### Computed defect formation energy, maximum shift of a host atom and outward shift of the neighbours in carbon vacancies in crystals that contain carbon

Calculations with PBE, performed in Quantum ESPRESSO 7.5, provide the defect formation energy, maximum shift of a host atom and outward shift of the neighbours of the 13 carbon vacancies in crystals that contain carbon gathered in the following table.

| crystal | crystal structure | defect | defect formation energy (eV) | max. shift of a host atom (Å) | mean outward shift of neighbours (Å) |
|---|---|---|---|---|---|
| ZrHfC2 | R-3m | C vacancy, cell of 27 atoms | 1.207 | 0.1 | 0.09 |
| TaNb2WC2 | P3m1 | C vacancy (next to 3 Nb and 3 Ta), cell of 23 atoms | 2.948 | 0.0 | 0.03 |
| HfTiC2 | R-3m | C vacancy, cell of 27 atoms | 0.914 | 0.1 | 0.10 |
| TiSiC2 | P6_3mc | C vacancy (next to 3 Si and 1 Ti), cell of 31 atoms | 2.171 | 0.3 | -0.04 |
| Nb2C | CdI2 type | C vacancy, cell of 26 atoms | 2.721 | 0.1 | 0.06 |
| Si3Pb2C5 | C2 | C vacancy (site 3 of 3), cell of 29 atoms | 1.108 | 0.3 | 0.17 |
| Ta4C3 | R3m | C vacancy (site 1 of 3), cell of 27 atoms | 1.971 | 0.1 | 0.02 |
| HfTi2MoC4 | P2/m | C vacancy (next to 1 Hf, 2 Mo and 3 Ti), cell of 31 atoms | -0.308 | 0.1 | 0.12 |
| TiMoC2 | R-3m | C vacancy, cell of 27 atoms | -0.351 | 0.1 | 0.12 |
| In2CO | P3m1 | C vacancy, cell of 35 atoms | -1.599 | 0.3 | 0.06 |
| HfSiC2 | P3m1 | C vacancy (next to 1 Hf and 3 Si), cell of 31 atoms | 1.775 | 0.2 | 0.03 |
| HfTa3C4 | Pm-3m | C vacancy (next to 2 Hf and 4 Ta), cell of 31 atoms | 0.752 | 0.1 | 0.09 |
| Y3C2I | P-3m1 | C vacancy, cell of 23 atoms | 1.193 | 0.1 | 0.10 |

In most cases, a crystal with a larger outward shift of the neighbours than another has a lower defect formation energy. Among the departures from this tendency is the C vacancy in Si3Pb2C5. Its outward shift of the neighbours of 0.17 Å exceeds the 0.06 Å of the C vacancy in In2CO, whereas its defect formation energy (1.108 eV) is higher than the -1.599 eV found for the C vacancy in In2CO. In terms of outward shift of the neighbours, the table spans from the C vacancy in TiSiC2, at -0.04 Å, up to the C vacancy in Si3Pb2C5, at 0.17 Å.

Throughout, the defects are neutral, and the energies assume that atoms are exchanged with the pure elements.